Films with (100) faces and their band gap, ionisation energy and mean nearest-neighbour distance

We look at the band gap, ionisation energy and mean nearest-neighbour distance of 10 films with (100) faces. The numbers are calculated, not measured. The method is PBEsol, and the program is Quantum ESPRESSO.

\begin{tabular}{lrrrrr}
\hline
crystal & crystal structure & film & band gap (eV) & ionisation energy (eV) & mean nearest-neighbour distance (Å) \\
\hline
Sr2TiSnO6(100) & I4/m & 8.4 Å & 2.48 & 6.3 & 2.04 \\
Mg2Si2SO5(100) & – & 12 Å, S at the surface & 2.45 & 5.9 & 1.75 \\
MgZnCdO3(100) & Imm2 & 10.0 Å & 0.94 & 5.6 & 1.97 \\
ZnTl2GeSe4(100) & I-42m & 11.9 Å & 0.59 & 5.5 & 2.60 \\
BaSrZrTiO6(100) & I-4 & 5.7 Å & 3.62 & 5.0 & 2.02 \\
Ga2In3SbAs4(100) & Imm2 & 4.2 Å & 0.94 & 4.9 & 2.51 \\
AlIn2Sb3(100) & I-4m2 & 4.5 Å & 1.03 & 4.9 & 2.71 \\
Pb6SeS5(100) & C2/m & 12.6 Å & 0.91 & 4.5 & 2.76 \\
CaLaAlO4(100) & I4mm & 9.3 Å & 2.73 & 4.4 & 2.03 \\
KCdSb(100) & P4/nmm & 9.6 Å & 0.42 & 3.2 & 3.06 \\
\hline
\end{tabular}

A larger mean nearest-neighbour distance usually means a smaller band gap in this table. The link is a tendency, not an exact one. Compare Sr2TiSnO6(100) with MgZnCdO3(100). The mean nearest-neighbour distance of Sr2TiSnO6(100) is larger, 2.04 Å against 1.97 Å. But the band gap of Sr2TiSnO6(100) is larger, 2.48 eV against 0.94 eV. Split the table into two groups. The 5 crystals that contain oxygen average 2.44 eV in band gap. The rest average 0.78 eV. The range of the band gap runs from 0.42 eV for KCdSb(100) to 3.62 eV for BaSrZrTiO6(100).